Below are the change in volume per atom, distance to the site's neighbours and maximum gap near the Fermi level of 8 point defects in crystals that contain iodine. The values come from PBE+D3(BJ) calculations done in Quantum ESPRESSO, not from measurement.

| crystal | crystal structure | defect | change in volume (%) | mean distance to neighbours (Å) | max. gap near the Fermi level (eV) |
|---|---|---|---|---|---|
| BeI2 | Ibam | 25% B | -2.093 | 2.390 | 2.0 |
| Cd2Hg2I5Cl3 | Pmm2 | Al-doped, cell of 24 atoms | -0.050 | 2.556 | 0.9 |
| CuI | P3m1 | 16.7% Te | -1.855 | 2.587 | 0.7 |
| CdI2 | P3m1 | 4.17% Se | -1.195 | 2.718 | 2.0 |
| HgIBr | P-4m2 | 25% Te | -0.165 | 2.728 | 0.5 |
| CdHgI4 | P-4m2 | 6.25% Te | -1.436 | 2.768 | 1.1 |
| MgCdI2Br2 | Pmm2 | 25% Te | 1.302 | 2.775 | 1.7 |
| SbSeI | Pnma | Br-doped, cell of 24 atoms | 0.976 | 2.965 | 1.2 |

The distance to the site's neighbours and the change in volume per atom broadly follow each other in this table: where one is larger, the other is mostly larger. Compare CdHgI4 with 6.25% Te and Al-doped Cd2Hg2I5Cl3: CdHgI4 with 6.25% Te has a larger distance to the site's neighbours, 2.768 Å against 2.556 Å, and still its change in volume per atom of -1.436 % is smaller than the -0.050 % of Al-doped Cd2Hg2I5Cl3.

Although the distance to the site's neighbours of CdHgI4 with 6.25% Te (2.768 Å) is close to that of MgCdI2Br2 with 25% Te (2.775 Å), their change in volume per atom differs clearly, -1.436 % for CdHgI4 with 6.25% Te and 1.302 % for MgCdI2Br2 with 25% Te. At the top of the range in change in volume per atom sits MgCdI2Br2 with 25% Te with 1.302 %, and at the bottom BeI2 with 25% B with -2.093 %.